For 14 crystals of space group I4/mcm, the mean nearest-neighbour distance, formation energy and band gap were calculated with LDA in CP2K and are given below.

```
crystal   mean nearest-neighbour distance (Å)  formation energy (eV/atom)  band gap (eV)
InSe                                   2.7869                       -0.41            0.0
TlSe                                   2.8550                       -0.24            0.0
Mg2Ni                                  2.6020                       -0.07            0.0
Al2Cu                                  2.4872                       -0.19            0.0
La5Si3                                 2.9662                       -0.60            0.0
Ca5Si3                                 2.8788                       -0.52            0.0
AlInSe2                                2.7562                       -0.21            0.0
CdGeTe2                                2.8636                        0.05            0.0
SnSe2                                  2.6259                       -0.17            0.0
CsInSe2                                2.8420                       -0.92            1.6
ScAlO3                                 1.8855                       -3.49            2.7
LaAlO3                                 2.0097                       -3.66            3.3
Na3SeO4F                               1.9760                       -1.71            3.5
YAlO3                                  1.9400                       -3.69            3.6
```

In the table, YAlO3 has the lowest formation energy, -3.69 eV/atom, and CdGeTe2 the highest, 0.05 eV/atom. Crystals with a higher formation energy tend to have a smaller band gap. Na3SeO4F has a higher formation energy than ScAlO3, -1.71 eV/atom against -3.49 eV/atom, but a larger band gap, 3.5 eV against 2.7 eV. This runs against the trend. ScAlO3 -3.49 eV/atom, YAlO3 -3.69 eV/atom, LaAlO3 -3.66 eV/atom: with one element moving down its group, the formation energy goes up at some steps and down at others.